### Mean nearest-neighbour distance, lattice parameter c and maximum zone-centre phonon frequency without LO shift of crystals with the wurtzite structure

We ran PBEsol+D3(BJ) calculations in GPAW 26.7.0 for 7 crystals with the wurtzite structure. The table shows the resulting mean nearest-neighbour distance, lattice parameter c and maximum zone-centre phonon frequency without LO shift.

```
crystal  mean nearest-neighbour distance (Å)  c (Å)  max. phonon at Γ, no LO shift (cm⁻¹)
GaSb                                  2.6134  7.020                                233.50
CdSe                                  2.6027  6.947                                195.81
GaAs                                  2.4377  6.547                                277.95
InN                                   2.1397  5.668                                579.90
GaN                                   1.9621  5.221                                713.61
ZnO                                   1.9583  5.185                                544.96
BN                                    1.5537  4.189                               1125.45
```

In maximum zone-centre phonon frequency without LO shift, CdSe sits at the bottom with 195.81 cm⁻¹. BN sits at the top with 1125.45 cm⁻¹. In most cases, the crystal with the larger lattice parameter c has the lower maximum zone-centre phonon frequency without LO shift. Compare GaSb and CdSe. GaSb has a larger lattice parameter c (7.020 Å, against 6.947 Å for CdSe), but a higher maximum zone-centre phonon frequency without LO shift (233.50 cm⁻¹, against 195.81 cm⁻¹). Of the crystals, 3 contain nitrogen. Their mean maximum zone-centre phonon frequency without LO shift is 806.32 cm⁻¹, against 313.06 cm⁻¹ for the others.